### Computed minimum direct gap, Debye temperature and elastic constant C44 in crystals of three elements

The minimum direct gap, Debye temperature and elastic constant C44 shown below were computed for 8 crystals of three elements using PBE in SIESTA 5.4.2.

```
crystal	minimum direct gap (eV)	elastic Debye temperature (K)	C44 (GPa)
Ga3As2P (I-4m2)	0.5	356.3	56
AlAgS2 (I-42d)	2.1	222.0	9
HgAl2Se4 (spinel)	0.7	228.3	41
HfSO (P2_13)	3.5	358.3	59
LiCoO2 (R-3m)	0.9	694.2	63
SrHfO3 (cubic perovskite)	4.0	512.4	87
GaTlF4 (I-4m2)	4.5	127.2	3
ZrPtSn (half-Heusler)	1.6	293.1	68
```

On the whole, the Debye temperature is higher where the elastic constant C44 is higher, although the trend is not strict. Among the departures from this tendency is ZrPtSn. Its elastic constant C44 of 68 GPa exceeds the 59 GPa of HfSO, whereas its Debye temperature (293.1 K) is lower than the 358.3 K found for HfSO. Averaged over the 3 crystals that contain oxygen, the Debye temperature is 521.6 K, while the remaining crystals average 245.4 K.